# Computed mean nearest-neighbour distance, net spin moment per atom and density of crystals that contain yttrium

The mean nearest-neighbour distance, net spin moment per atom and density shown here were obtained from PBE calculations in VASP 6.6.1 for 9 crystals that contain yttrium.

\begin{tabular}{lrrrr}
\hline
crystal & structure & mean nearest-neighbour distance (Å) & net moment per atom (μB) & density (g/cm³) \\
\hline
YCrO4 & I4\_1/a & 1.827 & 0.167 & 4.7 \\
YAl8Ni4 & I4/mmm & 2.581 & 0.000 & 4.7 \\
YTiO3 & P3m1 & 2.128 & 0.200 & 5.1 \\
YMnO3 & R3 & 2.010 & 0.200 & 5.4 \\
CeYZn2Cu2P4 & Pc & 2.483 & 0.089 & 5.5 \\
La2YTiO6 & P3m1 & 2.276 & 0.100 & 6.0 \\
GdYAs2 & R-3m & 2.926 & 1.744 & 6.5 \\
Y2Fe5Ni5 & Amm2 & 2.505 & 1.127 & 7.3 \\
YV6Sn6 & P6/mmm & 2.811 & 0.000 & 7.6 \\
\hline
\end{tabular}

The density and the net spin moment per atom did not appear to be related in any clear way.